## Maximum zone-centre phonon frequency without LO shift, lattice parameter c and density calculated for crystals with the hcp structure

Here we turn to 8 crystals with the hcp structure, whose maximum zone-centre phonon frequency without LO shift, lattice parameter c and density were calculated with PET-OMAD-S. All calculations were made in UPET 0.3.1, and the table below sets out the results.

| crystal | max. phonon at Γ, no LO shift (cm⁻¹) | c (Å) | density (g/cm³) |
|---|---|---|---|
| Cs | 58.7 | 8.9179 | 1.910 |
| Nb | 201.6 | 5.1820 | 8.546 |
| Cu | 255.5 | 4.1298 | 9.310 |
| Sc | 190.0 | 5.0767 | 3.159 |
| Hf | 115.7 | 4.9872 | 13.649 |
| K | 79.8 | 7.5906 | 0.915 |
| Zr | 161.2 | 5.1105 | 6.745 |
| Rb | 56.4 | 8.0743 | 1.641 |

The highest maximum zone-centre phonon frequency without LO shift in the table belongs to Cu (255.5 cm⁻¹), the lowest to Rb (56.4 cm⁻¹). As a broad tendency, the crystals with the higher maximum zone-centre phonon frequency without LO shift are those with the smaller lattice parameter c, but the tendency admits exceptions. Nb is an exception: its maximum zone-centre phonon frequency without LO shift is higher than that of Hf (201.6 cm⁻¹ against 115.7 cm⁻¹), yet its lattice parameter c is larger, 5.1820 Å against 4.9872 Å.